This table lists 18 point defects in crystals that contain rhodium. For each one it gives the defect formation energy, density of states near the Fermi level and maximum shift of a host atom. All values were calculated with PBEsol in VASP.

| crystal | crystal structure | defect | defect formation energy (eV) | DOS within 0.4 eV of the Fermi level (states/eV per atom) | max. shift of a host atom (Å) |
|---|---|---|---|---|---|
| NiRhAs | P4/nmm | Ni vacancy, cell of 23 atoms | 0.49 | 0.26 | 0.06 |
| Al2NiRh | P4/mmm | Ni-on-Rh antisite, cell of 32 atoms | 0.89 | 0.43 | 0.04 |
| Al3NiRh2 | P-3m1 | Al vacancy (8-fold site), cell of 35 atoms | 2.43 | 0.49 | 0.04 |
| LiRh | WC type | Li interstitial, cell of 37 atoms | 1.18 | 0.63 | 0.44 |
| Rh2P | antifluorite | P vacancy, cell of 23 atoms | 3.17 | 0.56 | 0.12 |
| LiAl2Rh | Heusler | Rh vacancy, cell of 31 atoms | 3.18 | 0.36 | 0.04 |
| PtRh | R-3m | H interstitial, cell of 33 atoms | 0.22 | 1.50 | 0.06 |
| RhIr3 | I4/mmm | Rh vacancy, cell of 31 atoms | 1.94 | 1.03 | 0.03 |
| Cd2Rh | P4/mmm | Cd-on-Rh antisite, −0.8% biaxial strain in the (001) plane, cell of 24 atoms | 0.36 | 0.36 | 0.07 |
| Al2CoRh | P4/mmm | Rh-on-Co antisite, cell of 32 atoms | -0.84 | 0.37 | 0.04 |
| Ga2Rh5As | Pbam | Rh-on-Ga antisite, cell of 32 atoms | 2.67 | 0.73 | 0.11 |
| CuRh2Se4 | spinel | Se interstitial, cell of 29 atoms | 2.09 | 0.42 | 1.32 |
| RhRu | R-3m | Ru vacancy, cell of 31 atoms | 2.30 | 1.11 | 0.02 |
| TiAl8Cu2Rh | P422 | Al vacancy, cell of 23 atoms | 0.12 | 0.47 | 2.36 |
| Rh2Bi | antifluorite | Rh vacancy, cell of 23 atoms | 0.03 | 0.52 | 0.09 |
| Al3Rh | Cu3Au type | Al-on-Rh antisite, cell of 32 atoms | 2.92 | 0.33 | 0.03 |
| RhO2 | P4_2/mnm | B interstitial, cell of 25 atoms | -2.34 | 0.48 | 0.31 |
| Rh | fcc | He interstitial, cell of 28 atoms | 5.19 | 1.35 | 0.12 |

For the defect formation energy, the two ends are the He interstitial in Rh at 5.19 eV and the B interstitial in RhO2 at -2.34 eV. Sort by the maximum shift of a host atom and look at the defect formation energy. It jumps around. No clear relation.

We treat neutral defects only. Atoms are exchanged with the pure elements when we compute the energies.